For 14 crystals of three elements, the Fermi velocity and density of states near the Fermi level given below were calculated with r2SCAN, using VASP.

| crystal | structure | mean Fermi velocity (×10⁵ m/s) | DOS within 0.2 eV of the Fermi level (states/eV per atom) |
|---|---|---|---|
| TiCu2W | P4mm | 2.3 | 1.076 |
| PtRh2Mo | Pmm2 | 3.6 | 1.018 |
| MgInGe | half-Heusler | 7.9 | 0.608 |
| CoPdSn2 | P-3m1 | 6.7 | 0.537 |
| VWN2 | Pmm2 | 4.0 | 0.478 |
| BaAlSi | P-6m2 | 4.9 | 0.466 |
| InBSb2 | C222 | 8.0 | 0.449 |
| TaCo2Sn | Heusler | 3.1 | 0.392 |
| GaAlSb2 | Cm | 9.8 | 0.362 |
| InAgSn | P3m1 | 10.7 | 0.360 |
| GaAuSi | half-Heusler | 10.9 | 0.327 |
| Li2AgSn | F-43m | 10.4 | 0.258 |
| Li2InCd | F-43m | 11.3 | 0.247 |
| Al2NiAg | Heusler | 11.3 | 0.219 |

The density of states near the Fermi level tends to fall as the Fermi velocity rises across the table. Although MgInGe has a higher Fermi velocity than TaCo2Sn (7.9 ×10⁵ m/s and 3.1 ×10⁵ m/s), its density of states near the Fermi level of 0.608 states/eV per atom is higher than the 0.392 states/eV per atom of TaCo2Sn. The mean density of states near the Fermi level is 0.279 states/eV per atom for the 3 crystals that contain silver and 0.542 states/eV per atom for the rest.